# Transverse speed of sound, estimated Vickers hardness and density of crystals of space group P3m1

This entry collects transverse speed of sound, estimated Vickers hardness and density for 7 crystals of space group P3m1. None of the values is measured: I calculated all of them in SevenNet with SevenNet-0.

| crystal | transverse speed of sound (km/s) | estimated Vickers hardness (GPa) | density (g/cm³) |
|---|---|---|---|
| GaInAsN | 2.0 | 3.5 | 5.7 |
| In3SbAs2 | 1.6 | 2.0 | 5.3 |
| AlInSbAs | 1.9 | 2.6 | 4.7 |
| AlGaBAs3 | 2.7 | 4.9 | 4.6 |
| Al3Sb2As | 2.3 | 3.1 | 4.0 |
| Si7SnC8 | 5.4 | 16.5 | 3.8 |
| Al3AsP2 | 3.5 | 5.3 | 2.8 |

Where one crystal has a higher density than another, its transverse speed of sound is usually lower. The tendency does not hold for GaInAsN and In3SbAs2: with 5.7 g/cm³ the density of GaInAsN is higher than the 5.3 g/cm³ of In3SbAs2, while the transverse speed of sound of GaInAsN, 2.0 km/s, is higher than that of In3SbAs2, 1.6 km/s.